## Crystals of space group R-3m that contain tantalum: Poisson's ratio and elastic constant C12

In this section we look at 8 crystals of space group R-3m that contain tantalum, whose Poisson's ratio and elastic constant C12 were calculated with EAM in LAMMPS and are given in the table below.

```
crystal	Poisson's ratio	C12 (GPa)
TaW6Mo	0.290	194.8
TaW3	0.297	193.1
Ta2W4Mo	0.299	181.3
Ta2Mo3	0.314	169.4
Ta3Mo2	0.321	160.1
Ta7Ni6	0.375	123.3
Ta7Cu6	0.395	118.3
ZrTa	0.395	90.6
```

We can see a general tendency here: where the elastic constant C12 is higher, the Poisson's ratio is mostly lower. The elastic constant C12 is highest for TaW6Mo, where it reaches 194.8 GPa, and lowest for ZrTa, where it comes to 90.6 GPa.